Results for crystals that contain silicon: maximum zone-centre phonon frequency without LO shift, transverse speed of sound and longitudinal speed of sound

The table below lists the maximum zone-centre phonon frequency without LO shift, transverse speed of sound and longitudinal speed of sound of 7 crystals that contain silicon, calculated with MACE-MPA-0+D3(BJ) in MACE 0.3.16.

| crystal | structure | max. phonon at Γ, no LO shift (cm⁻¹) | transverse speed of sound (km/s) | longitudinal speed of sound (km/s) |
|---|---|---|---|---|
| Si2GePbO8 | C2 | 1029.97 | 1.973 | 3.070 |
| SnSiO4 | P2_1 | 1041.14 | 2.603 | 4.039 |
| Hf2SiGeO8 | I-4 | 820.38 | 3.561 | 6.781 |
| La2ZnSiO6 | P4/mmm | 866.08 | 3.685 | 6.707 |
| SnSiO4 | I4_1md | 865.54 | 3.952 | 7.674 |
| ZrSiS | P4/nmm | 351.49 | 4.683 | 7.783 |
| KYSi2O6 | I-42m | 876.66 | 5.702 | 9.457 |

As a tendency, a higher transverse speed of sound went with a higher longitudinal speed of sound in this table. The trend did not hold for La2ZnSiO6 and Hf2SiGeO8: La2ZnSiO6 had the higher transverse speed of sound (3.685 km/s, against 3.561 km/s for Hf2SiGeO8), but its longitudinal speed of sound, 6.707 km/s, was lower than that of Hf2SiGeO8, 6.781 km/s. KYSi2O6 came out with the highest longitudinal speed of sound, 9.457 km/s, while Si2GePbO8 had the lowest longitudinal speed of sound, 3.070 km/s.